Values of maximum zone-centre phonon frequency without LO shift, mean nearest-neighbour distance and minimum optical phonon frequency in crystals of four elements

For 10 crystals of four elements I have put together the maximum zone-centre phonon frequency without LO shift, mean nearest-neighbour distance and minimum optical phonon frequency below. None of these numbers are measured. They come from MACE-MPA-0 calculations run in MACE. Only the mean atomic mass is not a calculated value here. It is taken from the formula of each crystal.

| crystal | structure | max. phonon at Γ, no LO shift (cm⁻¹) | mean atomic mass (u) | mean nearest-neighbour distance (Å) | min. optical phonon at Γ (cm⁻¹) |
|---|---|---|---|---|---|
| Cd2MoSiO7 | Cm | 879 | 41.9 | 1.819 | 62.3 |
| BaSrZr2O6 | Pm | 747 | 50.3 | 2.239 | -90.8 |
| NbIrRu2O8 | Imm2 | 694 | 51.3 | 1.993 | 83.2 |
| Ni6PdPtSi8 | Pm | 388 | 54.9 | 2.311 | 73.9 |
| Na2Ag2BrCl3 | Pmm2 | 177 | 56.0 | 2.813 | 19.0 |
| Zr2HfMoS8 | C2/m | 318 | 59.4 | 2.505 | 12.9 |
| ZrTi2Pb3O9 | P4/mmm | 767 | 63.5 | 2.153 | -211.5 |
| VBiSe2O2 | Cmmm | 604 | 75.0 | 2.277 | -133.3 |
| Ta2CrCN2 | Imm2 | 570 | 75.7 | 2.067 | 55.9 |
| KFe2BiAs | I4mm | 230 | 86.9 | 2.624 | 46.9 |

Of the crystals in the table, Na2Ag2BrCl3 has the largest mean nearest-neighbour distance (2.813 Å) and Cd2MoSiO7 the smallest mean nearest-neighbour distance (1.819 Å). As a rough guide, the crystals whose maximum zone-centre phonon frequency without LO shift is higher are mostly the ones whose mean nearest-neighbour distance is smaller. An example that does not fit is BaSrZr2O6, whose maximum zone-centre phonon frequency without LO shift of 747 cm⁻¹ is higher than the 570 cm⁻¹ of Ta2CrCN2, while its mean nearest-neighbour distance, at 2.239 Å, is larger than the 2.067 Å of Ta2CrCN2. Before you use these phonon frequencies, keep in mind that any negative value stands for an imaginary frequency. Such a frequency shows that the structure given here is not stable.